## Crystals that contain selenium: volume per atom and formation energy

I used UPET 0.3.1 with PET-OMat-S+D3(BJ) to calculate the volume per atom and formation energy of 13 crystals that contain selenium, and the table lists the results.

\begin{tabular}{lrr}
\hline
crystal & volume per atom (Å³) & formation energy (eV/atom) \\
\hline
HfPtSe4 (P2/m) & 22.6 & -0.77 \\
Al4Se3S (P3m1) & 23.7 & -0.71 \\
ZnGa4CdSe8 (C2) & 24.7 & -0.60 \\
Mo4Te3Se5 (P3m1) & 21.3 & -0.51 \\
Al4Te2SeS (P3m1) & 26.5 & -0.48 \\
ZnSe (NiAs type) & 18.7 & -0.40 \\
Si4Se7S (P3m1) & 21.1 & -0.39 \\
SnSe2 (CdI2 type) & 25.7 & -0.38 \\
InBi2SbTe4Se2 (Cm) & 30.4 & -0.26 \\
Bi6Te7Se2 (C2/m) & 32.7 & -0.25 \\
Bi3Sb3Te5Se4 (Cm) & 30.6 & -0.23 \\
InSb3Te4Se2 (Pm) & 29.2 & -0.22 \\
Ga3Se3N (P-62m) & 27.5 & -0.19 \\
\hline
\end{tabular}

The table shows a general trend of higher formation energies in crystals with larger volumes per atom. Compared with ZnSe, Al4Se3S has a larger volume per atom, 23.7 Å³ against 18.7 Å³. Its formation energy, however, is lower: −0.71 eV/atom for Al4Se3S and −0.40 eV/atom for ZnSe. Among these crystals, the formation energy reaches its maximum of −0.19 eV/atom for Ga3Se3N and its minimum of −0.77 eV/atom for HfPtSe4.